# Defect formation energy and outward shift of the neighbours for a set of point defects in crystals that contain selenium

The table lists the defect formation energy and outward shift of the neighbours of 8 point defects in crystals that contain selenium, all calculated with r2SCAN+D3(BJ) in the unnamed code.

| crystal | crystal structure | defect | defect formation energy (eV) | mean outward shift of neighbours (Å) |
|---|---|---|---|---|
| NbWSeS3 | Cm | Nb-on-W antisite (next to 3 S and 3 Se), cell of 24 atoms | -0.91 | 0.0 |
| Bi3Se4 | R-3m | Se vacancy (6-fold site), cell of 27 atoms | -0.50 | -0.4 |
| GaIn3Se3S | P3m1 | Se-on-S antisite, cell of 32 atoms | 0.20 | 0.0 |
| HfTaTeSe3 | Pm | Te-on-Se antisite (site 4 of 6), cell of 24 atoms | 0.92 | 0.1 |
| AuSe | C2/m | Au vacancy (2-fold site), cell of 23 atoms | 1.14 | 0.6 |
| Ta3NbSeS7 | P3m1 | S vacancy (site 7 of 7), cell of 35 atoms | 2.52 | 0.2 |
| Hf5Te3Se7 | P3m1 | Te vacancy (site 1 of 3), cell of 44 atoms | 3.12 | 0.3 |
| NbWSe4 | P-6m2 | Nb vacancy, cell of 53 atoms | 4.89 | 0.1 |

The outward shift of the neighbours tended to follow the defect formation energy. Crystals whose defect formation energy was higher generally showed a larger outward shift of the neighbours. The Nb vacancy in NbWSe4 and the Au vacancy in AuSe went against this. With a defect formation energy of 4.89 eV, the Nb vacancy in NbWSe4 exceeded the Au vacancy in AuSe, at 1.14 eV, yet the outward shift of the neighbours of the Nb vacancy in NbWSe4 was 0.1 Å and thus smaller than the 0.6 Å of the Au vacancy in AuSe.

Defect energies were for neutral defects, with atoms exchanged with the pure elements.